Listed: shear modulus, band gap and transverse speed of sound of 7 crystals that contain gallium, computed with PBE in VASP.

\begin{tabular}{lrrr}
\hline
crystal & shear modulus (GPa) & band gap (eV) & transverse speed of sound (km/s) \\
\hline
Al3GaSbAs2P (Cm) & 38 & 0.55 & 3.1 \\
AlGa2N3 (P-3m1) & 155 & 1.44 & 5.0 \\
MgGa2O4 (spinel) & 76 & 3.09 & 3.9 \\
GaIn4As5 (Imm2) & 27 & 0.00 & 2.3 \\
AlGa3SbP3 (Amm2) & 42 & 0.00 & 3.2 \\
MgGa2O4 (Imma) & 89 & 2.43 & 4.2 \\
AlGaIn2AsP3 (Pmm2) & 37 & 0.82 & 2.9 \\
\hline
\end{tabular}

- Averaged over the 3 crystals that contain phosphorus, the band gap is 0.46 eV. Over the remaining crystals it is 1.74 eV.
- Where the transverse speed of sound is higher, the band gap is usually larger as well.
- The trend is not followed by AlGa2N3 and MgGa2O4 (spinel). The transverse speed of sound of AlGa2N3 is higher (5.0 km/s, against 3.9 km/s for MgGa2O4 (spinel)), while the band gap of AlGa2N3, at 1.44 eV, is smaller than the 3.09 eV of MgGa2O4 (spinel).

Calculations of this kind do not show whether all of these crystals can be made. Some exist only on paper.